Calculated densities of states near the Fermi level of crystals that contain silicon

Using FLEUR with WC, we calculated the densities of states near the Fermi level of 12 crystals that contain silicon. Here are the numbers. For the structures, we relied on a prior relaxation with r2SCAN. The mean atomic mass is not a calculated result. It follows directly from the formula.

| crystal | structure | mean atomic mass (u) | DOS within 0.2 eV of the Fermi level (states/eV per atom) |
|---|---|---|---|
| TaSi2 | Fddd | 79.04 | 0.27 |
| Ni3PdSi4 | Pm | 49.35 | 0.27 |
| NaSr2SiCl | P4mm | 52.35 | 0.28 |
| NbMo2Si6 | C222 | 50.37 | 0.29 |
| CoNiSi2 | Pmc2_1 | 43.45 | 0.32 |
| TaSi2 | P6_222 | 79.04 | 0.35 |
| CoPdSi2 | P2_1 | 55.38 | 0.43 |
| Pd3Si2 | P-3m1 | 75.09 | 0.50 |
| TiWSi4 | Amm2 | 57.34 | 0.57 |
| CoNi3SiGe | P3m1 | 55.95 | 0.58 |
| ScNbSi | Fmmm | 55.32 | 0.58 |
| CrMoSi2 | P2_1 | 51.03 | 0.89 |

The density of states near the Fermi level and the mean atomic mass appear unrelated in this table, at least in any clear way.